# Calculated band gaps of crystals of three elements

We calculated the band gaps of 10 crystals of three elements. The method was PBE+D3(BJ), and the program was SIESTA 5.4.2. The results are in the table. Before these calculations, the structures were relaxed with PBEsol. The mean atomic mass in the table followed directly from each formula.

| crystal | band gap (eV) | mean atomic mass (u) |
|---|---|---|
| Bi2SeO2 (I4/mmm) | 0.50 | 106 |
| AlBAs2 (R3m) | 0.54 | 47 |
| GeSnO4 (Cmmm) | 0.74 | 43 |
| B5P4N (Cm) | 0.84 | 19 |
| Cd3SeS2 (P3m1) | 1.01 | 80 |
| MgSn2O5 (Cmcm) | 1.95 | 43 |
| MgAl2S4 (spinel) | 2.54 | 30 |
| CsPbBr3 (Pnma) | 2.88 | 116 |
| Na3I2Br (P-6m2) | 3.39 | 67 |
| Mg2SiO4 (spinel) | 4.91 | 20 |

Of all the crystals, Mg2SiO4 reached the largest band gap: 4.91 eV. Bi2SeO2 had the smallest band gap: 0.50 eV. We looked for a link between band gap and mean atomic mass. The table showed none that was clear. Among the crystals that contain magnesium, 3 in all, the band gap averaged 3.13 eV. The remaining crystals averaged 1.41 eV. PBE+D3(BJ) tends to give band gaps that are smaller than measured.